**Calculated maximum instantaneous d-shell moment, Sommerfeld coefficient, quasiparticle mass enhancement and maximum lasting d-shell moment for crystals of three elements**

Using w2dynamics with PBEsol+DMFT, the maximum instantaneous d-shell moment, Sommerfeld coefficient, quasiparticle mass enhancement and maximum lasting d-shell moment were calculated for 8 crystals of three elements. The table shows the results. Structures were not relaxed with the method used here but earlier, with r2SCAN. The DMFT results are for the paramagnetic state at 600 K.

| crystal | structure | max. instantaneous moment of a d shell (μB) | Sommerfeld coefficient γ (mJ/(K²·mol of atoms)) | mass enhancement | max. lasting moment of a d shell (μB) |
|---|---|---|---|---|---|
| InNi4Ge3 | Im-3m | 0.951 | 1.255 | 1.2 | 0.05 |
| Ti2AlW | P4/mmm | 1.613 | 1.506 | 1.1 | 0.11 |
| TiTaAl6 | P4/mmm | 1.660 | 0.655 | 1.1 | 0.13 |
| RhIrMo6 | Pm-3 | 1.774 | 3.601 | 1.1 | 0.15 |
| GaRu3Ge2 | P-6m2 | 1.528 | 6.025 | 1.4 | 0.37 |
| CaVO3 | Pnma | 1.573 | 1.807 | 1.7 | 0.43 |
| TiV3Mn8 | P-4m2 | 2.029 | 6.806 | 1.5 | 0.46 |
| Al2CoNi5 | I4/mmm | 1.555 | 8.158 | 2.0 | 0.88 |

In most cases, a crystal with a larger quasiparticle mass enhancement also has a larger maximum lasting d-shell moment. InNi4Ge3 goes against this tendency. Its quasiparticle mass enhancement is larger than that of TiTaAl6 (1.2 against 1.1), yet its maximum lasting d-shell moment, 0.05 μB, is smaller than the 0.13 μB of TiTaAl6.